## Band gap and ionisation energy of films with (100) faces from calculation

Calculations with HSE06@PBE in GPAW 26.7.0 supply the band gap and ionisation energy of 16 films with (100) faces, and the table collects the results. The structures used here were not relaxed with the same method but had been relaxed beforehand with PBE.

| crystal | crystal structure | film | band gap (eV) | ionisation energy (eV) |
|---|---|---|---|---|
| Al5As4P(100) | Imm2 | 4.0 Å | 2.74 | 6.167 |
| In2Se3(100) | Imm2 | 6.2 Å | 2.30 | 6.435 |
| Al3AsP2(100) | I-4m2 | 7.9 Å | 2.01 | 6.019 |
| SiGeO4(100) | Cmmm | 6.1 Å | 4.91 | 9.584 |
| AlGa2As3(100) | Imm2 | 6.1 Å | 0.95 | 5.518 |
| MgBe2Pb2S5(100) | C2/m | 6.4 Å | 1.31 | 5.817 |
| Al2O3(100) | C2/m | 17.4 Å | 6.04 | 8.208 |
| SiO2(100) | P4_12_12 | 7.6 Å | 7.50 | 9.396 |
| YTaO4(100) | I-4m2 | 6.0 Å | 3.55 | 6.803 |
| Ga4In2SbAsP4(100) | – | 8 Å, Sb at the surface | 1.79 | 5.348 |
| ZnSnO3(100) | C2/m | 10.4 Å | 3.26 | 8.192 |
| Ge4Se5S3(100) | C2 | 15.3 Å | 2.27 | 6.359 |
| Na2HgO2(100) | I4/mmm | 3.5 Å | 3.18 | 4.483 |
| CsClO3(100) | Pmn2_1 | 13.1 Å | 6.55 | 7.368 |
| SnO2(100) | Pbcn | 9.6 Å | 2.52 | 9.306 |
| HfSnO4(100) | C2/m | 10.5 Å | 3.27 | 7.305 |

Of all the crystals in the table, SiO2(100) has the largest band gap, at 7.50 eV, whereas AlGa2As3(100) has the smallest band gap, at 0.95 eV. On the whole, the band gap and the ionisation energy rise together: where the band gap is larger, the ionisation energy is mostly higher too, with some exceptions. A counterexample is provided by YTaO4(100), whose band gap of 3.55 eV is larger than the 2.52 eV of SnO2(100), while its ionisation energy (6.803 eV) is nevertheless lower than the 9.306 eV of SnO2(100). Likewise, Na2HgO2(100) has a larger band gap than Al3AsP2(100), at 3.18 eV compared with 2.01 eV, and yet the ionisation energy of Na2HgO2(100) (4.483 eV) is lower than that of Al3AsP2(100) (6.019 eV). The 9 crystals that contain oxygen have a mean band gap of 4.53 eV, compared with 1.91 eV for the remaining ones.